# Bulk modulus, volume per atom and density of crystals of two elements

The table below lists bulk modulus, volume per atom and density for 8 crystals of two elements, all calculated with AFQMC in the unnamed plane-wave code.

| crystal | structure | bulk modulus (GPa) | volume per atom (Å³) | density (g/cm³) |
|---|---|---|---|---|
| CdTe | zinc blende | 46.28 | 34.3 | 5.805 |
| MgTe | rock salt | 52.83 | 26.0 | 4.852 |
| MgS | zinc blende | 61.32 | 22.5 | 2.076 |
| MgSe | rock salt | 70.12 | 20.2 | 4.240 |
| GaSb | zinc blende | 71.24 | 28.1 | 5.656 |
| PbF2 | fluorite | 80.16 | 17.1 | 7.953 |
| MgS | rock salt | 82.80 | 17.4 | 2.683 |
| MgO | rock salt | 159.72 | 9.3 | 3.589 |

CdTe comes out with the largest volume per atom, 34.3 Å³. The smallest volume per atom belongs to MgO, at 9.3 Å³. Roughly speaking, bulk modulus runs against volume per atom: a larger volume per atom mostly goes with a lower bulk modulus. Not every pair follows it. For GaSb the volume per atom is 28.1 Å³ and for MgS (zinc blende) it is 22.5 Å³, but the bulk modulus of GaSb (71.24 GPa) is higher than that of MgS (zinc blende) (61.32 GPa).